We have now calculated the band gaps for 11 crystals that contain sulfur, using PBE in FLEUR MaX-R8.1, and the results are collected in the table. For the geometry, we relied on structures relaxed earlier with r2SCAN. The mean atomic mass is not a calculated result. It follows directly from the formula.

```
crystal	band gap (eV)	mean atomic mass (u)
ZnAl2S4 (I-4)	3.2	35
ZnGa2S4 (I-4)	2.4	48
ZnS (P6_3mc)	2.2	49
ZnIn2S4 (I-4)	1.6	60
AlGaIn6S8 (Amm2)	0.8	65
In2TeS2 (I4/mmm)	0.0	84
Hf2Pt2SeS7 (Cm)	0.6	88
HgPt2S3 (P-3m1)	0.0	114
La3Te2S (I4/mmm)	0.0	117
Pb5SeS4 (C2/m)	0.4	124
Pb2SeS (P4/mmm)	0.3	131
```

As a rough rule here, the larger the band gap, the lower the mean atomic mass. Pb5SeS4 and In2TeS2 go against this. The band gap of Pb5SeS4 is larger (0.4 eV versus 0.0 eV), but its mean atomic mass, 124 u, is higher than the 84 u of In2TeS2. Splitting the table, we find a mean band gap of 2.4 eV for the 4 crystals that contain zinc and 0.3 eV for the others.